# Calculated volume per atom, density of states near the Fermi level and formation energy for crystals that contain tin

For 8 crystals that contain tin, the volume per atom, density of states near the Fermi level and formation energy were obtained from r2SCAN calculations carried out in the unnamed plane-wave code, and the results are compiled below.

```
crystal	structure	volume per atom (Å³)	DOS within 0.2 eV of the Fermi level (states/eV per atom)	formation energy (eV/atom)
Cu5Sn	C2	13.14	0.3	0.049
Cu2AgSn	Amm2	15.77	0.3	0.099
Si5Sn2Pb	Cm	25.65	0.0	0.228
GeSnPb4	P3m1	37.53	0.2	0.190
Ti4InSnC2	P-6m2	14.94	0.4	-0.835
NiAuSn	I4/mmm	17.26	0.6	-0.073
GeSnPb6	P-42m	38.54	0.2	0.185
V5Sn	Cmmm	14.45	0.9	-0.057
```

A higher formation energy is generally accompanied by a lower density of states near the Fermi level, although the trend is not strict. One counterexample is found in V5Sn, whose formation energy is higher than that of Ti4InSnC2 (−0.057 eV/atom against −0.835 eV/atom) while its density of states near the Fermi level is higher (0.9 states/eV per atom against 0.4 states/eV per atom). The 3 crystals that contain lead show a mean formation energy of 0.201 eV/atom, compared with −0.163 eV/atom for the remaining ones. The upper end of the formation energy range is occupied by Si5Sn2Pb (0.228 eV/atom) and the lower end by Ti4InSnC2 (−0.835 eV/atom).